### Computed substitution energy, distance to the site's neighbours and change in volume per atom for gallium-doped crystals that contain germanium

For 10 gallium-doped crystals that contain germanium, the substitution energy, distance to the site's neighbours and change in volume per atom were computed with MACE-MPA-0 in MACE 0.3.16, and the results appear in the table.

| crystal | crystal structure | defect | substitution energy (eV) | mean distance to neighbours (Å) | change in volume (%) |
|---|---|---|---|---|---|
| Si2Ge | Cm | Ga-doped, cell of 24 atoms | 0.226 | 2.41 | 0.87 |
| Si14GeSn | P-42m | Ga-doped, cell of 32 atoms | 0.293 | 2.42 | 0.77 |
| Si7Ge | R3 | Ga-doped, cell of 32 atoms | 0.144 | 2.45 | 0.05 |
| SiGe4 | R3m | Ga-doped, cell of 30 atoms | 0.172 | 2.46 | 0.13 |
| Si3Ge5Sn2 | R3m | Ga-doped, cell of 30 atoms | -0.138 | 2.49 | 0.49 |
| SiGe5N8 | I-4 | Ga-doped, cell of 28 atoms | 0.033 | 1.93 | -0.07 |
| Si5Ge6Sn | C2 | Ga-doped, cell of 48 atoms | -0.165 | 2.45 | -0.79 |
| Si9Ge | R3m | Ga-doped, cell of 40 atoms | 0.334 | 2.39 | 0.59 |
| Si3GeO8 | P1 | Ga-doped, cell of 24 atoms | 4.528 | 1.83 | 3.55 |
| Si2GeSn | P-4m2 | Ga-doped, +2% biaxial strain in the (001) plane, cell of 32 atoms | -0.027 | 2.45 | -0.87 |

No crystal in the table exceeded the change in volume per atom of Ga-doped Si3GeO8, which came to 3.55 %, and none fell below the -0.87 % of Ga-doped Si2GeSn. The substitution energy and the change in volume per atom tended to go up together in this table. A counterexample came from Ga-doped Si7Ge and Ga-doped Si3Ge5Sn2: with 0.144 eV the substitution energy of Ga-doped Si7Ge was higher than the -0.138 eV of Ga-doped Si3Ge5Sn2, but its change in volume per atom of 0.05 % was smaller than 0.49 %.

All defects were treated as neutral. Their energies assumed that atoms were exchanged with the pure elements.